## A table of films with (100) faces and their electron affinity, band gap and ionisation energy

We calculated the electron affinity, band gap and ionisation energy of 10 films with (100) faces. The method was revPBE+D3(BJ), and the program was CP2K. The results fill the table below. The crystal structures were relaxed beforehand with a different method, PBEsol.

```
crystal         crystal structure             film  electron affinity (eV)  band gap (eV)  ionisation energy (eV)
SiGeO4(100)                Pmn2_1            5.6 Å                   5.242           2.83                    8.07
Ga2InN3(100)               Cmc2_1           14.9 Å                   4.711           1.27                    5.98
MgHg2SeS2(100)              I-4m2            8.4 Å                   4.478           1.15                    5.63
Si2GeC(100)                Pmn2_1            8.5 Å                   4.328           0.36                    4.68
ZnGeN2(100)                Pna2_1           13.6 Å                   4.254           1.09                    5.34
Mg3H2Cl4(100)              I4/mmm            7.3 Å                   3.129           4.50                    7.63
SiSn(100)                    Imm2  4.2 Å, H-capped                   2.853           1.95                    4.80
La2AlGaO6(100)               I4/m            8.1 Å                   2.687           3.32                    6.01
Al2O3(100)                   C2/m           11.5 Å                   2.434           4.52                    6.96
K2HgO2(100)                I4/mmm            3.9 Å                   0.822           1.75                    2.57
```

Al2O3(100) has the largest band gap in the table, at 4.52 eV. Si2GeC(100) has the smallest, at 0.36 eV. Crystals with a higher ionisation energy mostly have a larger band gap as well. The rule is not strict, though. The tendency does not hold for ZnGeN2(100) and K2HgO2(100). With 5.34 eV against 2.57 eV, ZnGeN2(100) has the higher ionisation energy, but with 1.09 eV against 1.75 eV, its band gap is smaller. SiGeO4(100) breaks the pattern too when set beside Al2O3(100). It has the higher ionisation energy of the two, 8.07 eV against 6.96 eV. Its band gap of 2.83 eV is still smaller than the 4.52 eV found for Al2O3(100). Ga2InN3(100) and La2AlGaO6(100) have nearly the same ionisation energy, 5.98 eV and 6.01 eV. Their band gap differs clearly, though: 1.27 eV against 3.32 eV.